**Calculated substitution energy and distance to the site's neighbours of point defects in crystals that contain tantalum**

The table lists 8 point defects in crystals that contain tantalum with their substitution energy and distance to the site's neighbours. All values were calculated with SevenNet-l3i5 in SevenNet 0.13.0.

| crystal | crystal structure | defect | substitution energy (eV) | mean distance to neighbours (Å) |
|---|---|---|---|---|
| TaNO | P2_1/c | As-doped, cell of 24 atoms | 7.80 | 2.367 |
| TaAlPb2O6 | P4/mmm | N-doped, cell of 30 atoms | 4.49 | 1.985 |
| TiTaSi4 | Amm2 | Sb-doped, cell of 30 atoms | 1.18 | 2.797 |
| Ba2TaSnO6 | P4/mmm | Sb-doped, cell of 40 atoms | 0.69 | 2.247 |
| TaAl3 | I4/mmm | Fe-doped, cell of 36 atoms | 1.03 | 2.792 |
| GdTaO4 | C2/c | Cl-doped, cell of 24 atoms | 4.37 | 2.495 |
| TaSe2 | – | P-doped, sheet, cell of 36 atoms | 0.76 | 2.471 |
| TaNbO5 | P2_1/m | F-doped, cell of 28 atoms | -0.25 | 2.113 |

Among these crystals, the distance to the site's neighbours is largest for Sb-doped TiTaSi4 (2.797 Å). It is smallest for N-doped TaAlPb2O6 (1.985 Å). The distance to the site's neighbours varies without a clear pattern when the crystals are compared by substitution energy. Split the table by whether the crystals contain oxygen. The 5 that do have a mean distance to the site's neighbours of 2.241 Å. The others average 2.687 Å. The defects carry no charge. Atoms are exchanged with the pure elements in the energy calculation.